Below are minimum direct gaps for 8 crystals that contain gallium. The values were computed with MS2, using GPAW. Before these calculations, all structures had been relaxed with r2SCAN+D3(BJ). Mean atomic mass is fixed by the formula and is not a calculated quantity.

```
crystal	structure	minimum direct gap (eV)	mean atomic mass (u)
Ga2In2TeSe3	P3m1	0.18	91.70
AlGaTe2	P3m1	1.51	87.98
Ga3InSe4	Cm	1.13	79.98
GaSe	P-6m2	1.44	74.35
GaSe	C2/m	1.82	74.35
Ga3InSe3S	P3m1	1.09	74.12
GaS	P6_3/mmc	2.27	50.89
GaS	P-6m2	2.24	50.89
```

As a tendency, minimum direct gap is smaller in crystals whose mean atomic mass is higher. Compare AlGaTe2 and Ga3InSe3S: mean atomic mass 87.98 u against 74.12 u, minimum direct gap 1.51 eV against 1.09 eV. Here the higher mean atomic mass comes with a minimum direct gap that is larger. Of the crystals listed, GaS (P6_3/mmc) has the largest minimum direct gap and Ga2In2TeSe3 the smallest. The mean minimum direct gap is 0.80 eV among the 3 crystals that contain indium and 1.86 eV among the others.